Computed volume per atom and formation energy for crystals that contain phosphorus

We calculated the volume per atom and formation energy of 9 crystals that contain phosphorus with SevenNet-0, using SevenNet 0.13.0, and collected the results in the table.

| crystal | structure | volume per atom (Å³) | formation energy (eV/atom) |
|---|---|---|---|
| Rb2VAsP | Immm | 27.05 | −0.0590 |
| In5SbP2N2 | R3m | 23.33 | 0.1334 |
| Al2GaBP4 | P3m1 | 18.32 | −0.3556 |
| Al2GaBP3N | Amm2 | 15.91 | −0.4500 |
| Hf2Ru2AsP | P-6 | 15.86 | −0.9770 |
| Ta2V2Si4As3P | I4mm | 15.15 | −0.4619 |
| CaMnCoP2 | I-4m2 | 14.46 | −0.8310 |
| VP2 | C2/m | 13.71 | −0.6362 |
| Ga6BiPO14 | R3m | 12.11 | −1.6677 |

- The largest volume per atom in the table belongs to Rb2VAsP (27.05 Å³), the smallest to Ga6BiPO14 (12.11 Å³).
- As a rule, the larger the volume per atom, the higher the formation energy, though not without exceptions.
- One pair that goes against it is Hf2Ru2AsP (volume per atom 15.86 Å³, formation energy −0.9770 eV/atom) and VP2 (volume per atom 13.71 Å³, formation energy −0.6362 eV/atom). Hf2Ru2AsP has the larger volume per atom, yet its formation energy is lower.

Whether all of these crystals can be made is beyond what such calculations show, and some are only known on paper.